Calculated shear modulus, maximum zone-centre phonon frequency without LO shift, elastic constant C12 and lattice parameter a: crystals of space group P3m1 that contain iodine

Here we have 8 crystals of space group P3m1 that contain iodine, and for each one the table lists the shear modulus, maximum zone-centre phonon frequency without LO shift, elastic constant C12 and lattice parameter a, all calculated with PET-OMAD-S in UPET.

\begin{tabular}{lrrrr}
\hline
crystal & shear modulus (GPa) & max. phonon at Γ, no LO shift (cm⁻¹) & C12 (GPa) & a (Å) \\
\hline
Ag2ICl & 4 & 187 & 32.2 & 4.404 \\
CsAu3IN & 6 & 513 & 32.3 & 5.624 \\
Cu2AuI3 & 12 & 162 & 36.9 & 4.273 \\
AgAuI2 & 6 & 126 & 37.0 & 4.540 \\
Cd2PI & 12 & 317 & 38.2 & 4.347 \\
RbAu3IN & 7 & 514 & 39.2 & 5.638 \\
KAu3IN & 8 & 504 & 41.1 & 5.623 \\
TlAu3IN & 7 & 500 & 41.6 & 5.665 \\
\hline
\end{tabular}

Most of the time, the crystal with the higher maximum zone-centre phonon frequency without LO shift is also the one with the larger lattice parameter a. One exception is CsAu3IN against TlAu3IN: CsAu3IN has the higher maximum zone-centre phonon frequency without LO shift (513 cm⁻¹ against 500 cm⁻¹), yet its lattice parameter a is smaller, 5.624 Å against 5.665 Å.